I computed the maximum zone-centre phonon frequency without LO shift and net spin moment per atom for 12 crystals of two elements with PBEsol, using GPAW, and collect the results in the following table.

| crystal | structure | max. phonon at Γ, no LO shift (cm⁻¹) | net moment per atom (μB) |
|---|---|---|---|
| CrIr3 | Cu3Au type | 187 | 0.301 |
| FeRh | CsCl type | 199 | 2.112 |
| FePd3 | Cu3Au type | 226 | 1.082 |
| MnZn3 | Cu3Au type | 248 | 0.577 |
| InFe3 | Cu3Au type | 273 | 1.751 |
| Co5Pd | P4/mmm | 274 | 1.426 |
| ZnCo | CsCl type | 274 | 0.307 |
| FeO | rock salt | 283 | 2.000 |
| Fe3Pd | Cu3Au type | 299 | 2.091 |
| FeAs | NiAs type | 302 | 0.428 |
| AlFe3 | Fm-3m | 368 | 1.455 |
| VC | WC type | 546 | 0.285 |

In this table FeRh has the largest net spin moment per atom, 2.112 μB, and VC the smallest, 0.285 μB. In this table I find no clear relation between the maximum zone-centre phonon frequency without LO shift and the net spin moment per atom.